Calculated values of elastic constant C13, elastic constant C11 and shear modulus follow for 7 crystals that contain platinum. Method: MACE-MPA-0. Program: MACE. Mean atomic mass is not a calculated result. It follows from the formula.

| crystal | C13 (GPa) | C11 (GPa) | mean atomic mass (u) | shear modulus (GPa) |
|---|---|---|---|---|
| MnFe2Pt9 (P4/mmm) | 193.5 | 335 | 160.2 | 93.95 |
| FeCo3Pt4 (P-4m2) | 191.2 | 317 | 126.6 | 94.04 |
| Pt2NCl (P-4m2) | 111.9 | 97 | 109.9 | 17.51 |
| MnFeNi3Pt3 (P-4m2) | 165.8 | 288 | 109.0 | 91.69 |
| Al2CuPt2 (P3m1) | 104.6 | 201 | 101.5 | 42.55 |
| LuNiPtSi2 (I4mm) | 134.5 | 192 | 97.0 | 41.84 |
| CoPtSi4 (I4_1/amd) | 137.2 | 191 | 61.1 | 35.42 |

The elastic constant C11 and the shear modulus broadly rise together in this table. MnFe2Pt9 and FeCo3Pt4 are an exception. The elastic constant C11 of MnFe2Pt9, 335 GPa, exceeds that of FeCo3Pt4, 317 GPa, yet the shear modulus of MnFe2Pt9 is lower: 93.95 GPa against 94.04 GPa.

The elastic constant C11 ranges from 97 GPa for Pt2NCl to 335 GPa for MnFe2Pt9. Mean elastic constant C11: 313 GPa for the 3 crystals that contain iron, 170 GPa for the rest.